For 14 crystals of space group P6_3/mmc the minimum optical phonon frequency, density, maximum zone-centre phonon frequency without LO shift and formation energy were computed with r2SCAN, using VASP 6.6.1, and the results are listed below.

| crystal | min. optical phonon at Γ (cm⁻¹) | density (g/cm³) | max. phonon at Γ, no LO shift (cm⁻¹) | formation energy (eV/atom) |
|---|---|---|---|---|
| BaMnO3 | 24 | 5.8 | 682.94 | -2.6241 |
| SrMnO3 | -62 | 5.1 | 713.16 | -2.5777 |
| ScN | 266 | 3.6 | 519.71 | -2.0939 |
| ThRh2 | 61 | 12.8 | 147.49 | -0.8437 |
| BaAgBi | 39 | 7.5 | 122.00 | -0.7954 |
| Nb2AsC | 113 | 7.9 | 598.92 | -0.7913 |
| Nb2InC | 68 | 8.2 | 624.59 | -0.5578 |
| MoN | 113 | 9.1 | 599.47 | -0.5338 |
| SrAlSn | 41 | 4.5 | 290.64 | -0.5316 |
| SrAl2Bi2 | 31 | 5.8 | 390.16 | -0.3744 |
| ThHg2 | 58 | 13.5 | 132.54 | -0.3599 |
| Ir2Si | -170 | 16.7 | 359.51 | -0.3149 |
| MoC | 147 | 8.6 | 696.73 | -0.0990 |
| AlC | 173 | 2.9 | 667.63 | 0.3265 |

Looking at the minimum optical phonon frequency, the range runs from -170 cm⁻¹ for Ir2Si up to 266 cm⁻¹ for ScN. The minimum optical phonon frequency does not say much about the formation energy here. The two do not follow any clear pattern. In the table of phonon frequencies, a negative value stands for an imaginary frequency. When one appears, the structure is not stable in this form.